I ran PBEsol calculations in VASP 6.6.1 for 16 point defects in crystals that contain silicon, and the table collects their density of states near the Fermi level, change in volume per atom and distance to the site's neighbours.

\begin{tabular}{lrrrrr}
\hline
crystal & crystal structure & defect & DOS within 0.4 eV of the Fermi level (states/eV per atom) & change in volume (\%) & mean distance to neighbours (Å) \\
\hline
WSi2 & I4/mmm & 5.56\% Bi & 0.17 & 3.843 & 2.733 \\
LaMg4Si3 & P4/mmm & Bi-doped, cell of 32 atoms & 0.33 & 2.707 & 2.907 \\
Si2GeC & P-4m2 & 25\% Al & 0.15 & 1.898 & 2.053 \\
PdPt3Si2Ge2 & Pm & 25\% As & 0.30 & 1.878 & 2.599 \\
Co2NiPtSi4 & Pm & 25\% Al & 0.43 & 1.822 & 2.489 \\
CaSiGe & R3m & 12.5\% Sb & 0.31 & 1.468 & 2.638 \\
FePdSi4 & R-3m & Ag-doped, cell of 24 atoms & 0.39 & 1.227 & 2.578 \\
Nb5Si3 & I4/mcm & Al-doped, cell of 32 atoms & 0.40 & 0.661 & 2.797 \\
W5Si8Ge2 & I4mm & 10\% Nb & 0.19 & 0.645 & 2.660 \\
TiSi2 & Cmcm & 5\% Ga & 0.28 & 0.552 & 2.758 \\
ScMnSi & P-62m & 11.1\% As & 0.61 & 0.193 & 2.671 \\
Pd6SiGe2 & P-6 & As-doped, cell of 27 atoms & 0.19 & 0.056 & 2.532 \\
MoSiC2 & P-4m2 & Ga-doped, cell of 32 atoms & 0.58 & -0.303 & 2.050 \\
HfTi2TaSi8 & Pm & V-doped, cell of 24 atoms & 0.41 & -0.903 & 2.646 \\
SiGeSn2 & P3m1 & As-doped, cell of 32 atoms & 0.17 & -0.923 & 2.617 \\
SiGe5Sn4 & R3m & 6.67\% N & 0.21 & -3.312 & 2.182 \\
\hline
\end{tabular}

I see no clear relation between change in volume per atom and density of states near the Fermi level in this table. Of all entries, ScMnSi with 11.1% As has the highest density of states near the Fermi level, at 0.61 states/eV per atom, and Si2GeC with 25% Al has the lowest, at 0.15 states/eV per atom.